Longitudinal speed of sound and transverse speed of sound in crystals of two elements

Here we collect the longitudinal speed of sound and transverse speed of sound of 10 crystals of two elements. The values come from calculations with optB86b-vdW, run in VASP 6.6.1.

| crystal | structure | longitudinal speed of sound (km/s) | transverse speed of sound (km/s) |
|---|---|---|---|
| ScAl3 | Cu3Au type | 7.707 | 4.782 |
| ZnO | wurtzite | 5.848 | 2.656 |
| FeNi3 | Cu3Au type | 6.242 | 3.385 |
| SiC | zinc blende | 12.047 | 7.632 |
| MgO | wurtzite | 7.891 | 3.979 |
| NbIr | P4/mmm | 5.330 | 2.762 |
| AlCo | CsCl type | 7.348 | 4.255 |
| MnCo | CsCl type | 6.510 | 3.592 |
| ScIr3 | Cu3Au type | 4.992 | 2.690 |
| CrN | I4/mmm | 8.585 | 4.823 |

The transverse speed of sound is highest for SiC, at 7.632 km/s. It is lowest for ZnO, at 2.656 km/s. There is a trend between the longitudinal speed of sound and the transverse speed of sound. Crystals with a higher longitudinal speed of sound mostly show a higher transverse speed of sound. ZnO and NbIr break the pattern. The longitudinal speed of sound is 5.848 km/s for ZnO and 5.330 km/s for NbIr. The transverse speed of sound is 2.656 km/s for ZnO and 2.762 km/s for NbIr, so that of ZnO is lower.